Using PBE+D3(BJ) as implemented in CP2K 2026.2, we computed the band gaps of 12 crystals that contain aluminium, and the table shows them side by side. All geometries had first been relaxed with PBE, a different method from the one used here. The mean atomic mass column is read off the formula, not computed in the runs. Band gaps calculated with PBE+D3(BJ) are usually smaller than measured ones.

```
crystal         structure  mean atomic mass (u)  band gap (eV)
Al3GaInAs3P2           Cm                    55           1.31
Al2Ga3As3P2           R3m                    55           0.88
AlCl3                Cmcm                    33           2.87
Al2O3                 R3m                    20           4.03
Al4Ga4AsN7             Pm                    35           0.00
BaSrAlGa7              Cm                    74           0.00
Li2Al2SiGe3O12         P1                    25           3.56
AlGaIn2P4              Pm                    56           1.04
AlIn3O6                R3                    47           1.52
AlGa5As6             P3m1                    69           0.26
ZnAlGaO4              R3m                    32           1.73
AlCu                 R-3m                    45           0.00
```

The 4 crystals that contain oxygen have a mean band gap of 2.71 eV, against 0.80 eV for the rest. As a rule, though not without exceptions, the band gap is smaller where the mean atomic mass is higher. The rule does not hold for every pair. AlGaIn2P4 has a higher mean atomic mass than Al4Ga4AsN7 (56 u against 35 u), yet a larger band gap (1.04 eV against 0.00 eV).